## Volume per atom and band gap of crystals of space group P-43m, calculated

We calculated volume per atom and band gap for 7 crystals of space group P-43m. The runs used PBE+D2 in Quantum ESPRESSO 7.5. Results are in the table. The mean atomic mass is not a calculated result. It follows from the formula.

```
crystal	volume per atom (Å³)	band gap (eV)	mean atomic mass (u)
AlIn3N4	14.24	0.525	53.43
Al4As3P	21.88	1.296	45.46
Si5Ge3	20.63	0.454	44.79
Si4Ge3C	17.81	0.000	42.78
Al3InN4	11.74	2.454	31.47
Si4GeC3	12.59	0.000	27.63
Li7AgO4	9.14	2.571	18.37
```

The volume per atom of Al4As3P is the largest in the set (21.88 Å³). The volume per atom of Li7AgO4 is the smallest (9.14 Å³). The trend is positive. Crystals whose volume per atom is larger usually show a higher mean atomic mass. Compare Si5Ge3 and AlIn3N4. Volume per atom: 20.63 Å³ and 14.24 Å³. Mean atomic mass: 44.79 u and 53.43 u. So Si5Ge3 has the larger volume per atom but the lower mean atomic mass.

With PBE+D2, calculated band gaps usually come out smaller than measured ones.